Band gap and mean nearest-neighbour distance of crystals that contain arsenic

We calculated band gap and mean nearest-neighbour distance for 13 crystals that contain arsenic with r2SCAN, running VASP. The values follow.

\begin{tabular}{lrrr}
\hline
crystal & structure & band gap (eV) & mean nearest-neighbour distance (Å) \\
\hline
Mg3Sb2As2P2 & P-42m & 0.0 & 2.6668 \\
TaNbAs2 & Pc & 0.0 & 2.6159 \\
Cd2AsCl & R3m & 0.0 & 2.6114 \\
In4As3P & I-42m & 0.3 & 2.5970 \\
In2AsP & Pmc2\_1 & 0.6 & 2.5789 \\
Nb3AsP2 & Cc & 0.0 & 2.5383 \\
Ga4BiAs3 & P-43m & 0.0 & 2.5111 \\
Mo3As2P & R32 & 0.0 & 2.5040 \\
Ga5InAs5P & Cm & 0.9 & 2.4371 \\
CsMg4AsN2 & P4/mmm & 0.9 & 2.3996 \\
Al5AsP4 & I-4 & 1.9 & 2.3776 \\
HgSbAsO6 & P312 & 1.1 & 1.9249 \\
Sr3As2O8 & R-3m & 4.9 & 1.8739 \\
\hline
\end{tabular}

At the ends of the mean nearest-neighbour distance range stand Sr3As2O8, with 1.8739 Å, and Mg3Sb2As2P2, with 2.6668 Å. Broadly, band gap falls as mean nearest-neighbour distance rises. An exception is In4As3P. Its mean nearest-neighbour distance, 2.5970 Å, is larger than that of Mo3As2P, 2.5040 Å, but its band gap, 0.3 eV, is larger than the 0.0 eV of Mo3As2P.